Crystals of four elements: maximum atomic spin moment and density of states near the Fermi level

For this table we took 9 crystals of four elements and ran WC calculations in Quantum ESPRESSO to get their maximum atomic spin moment and density of states near the Fermi level. The structures we used had already been relaxed with PBE, a different method from the one used here. Mean atomic mass was taken straight from the formula rather than from the calculations.

```
crystal              max. spin moment of an atom (μB)  DOS within 0.2 eV of the Fermi level (states/eV per atom)  mean atomic mass (u)
Ca2NbFeO6 (P4/mmm)                              2.991                                                       0.28                    32
Ba2CoMoO6 (Fm-3m)                               2.578                                                       0.46                    53
ZrHf2Cr2N5 (I4/mmm)                             2.230                                                       0.39                    62
Rb2CrHgF6 (Fm-3m)                               1.790                                                       0.89                    54
YFe2ReSi2 (Cmmm)                                1.602                                                       0.83                    74
TaV2MoO6 (R3)                                   1.169                                                       0.42                    47
HfCoNiSi2 (I-4m2)                               0.197                                                       0.76                    70
TiW3CN3 (P3m1)                                  0.044                                                       0.52                    82
CaTiBePb2 (P4/nmm)                              0.001                                                       0.98                   102
```

The largest maximum atomic spin moment in the table belonged to Ca2NbFeO6 (2.991 μB), and the smallest maximum atomic spin moment belonged to CaTiBePb2 (0.001 μB). We saw mean atomic mass run against maximum atomic spin moment in the main, so that a larger maximum atomic spin moment usually went with a lower mean atomic mass.

ZrHf2Cr2N5 and TaV2MoO6 were among the cases that broke the trend. With 2.230 μB, ZrHf2Cr2N5 had a maximum atomic spin moment that was larger than the 1.169 μB of TaV2MoO6, and still its mean atomic mass of 62 u was higher than the 47 u of TaV2MoO6. We grouped together the 3 crystals that contain oxygen. Their maximum atomic spin moment averaged 2.246 μB, while the other crystals averaged 0.977 μB.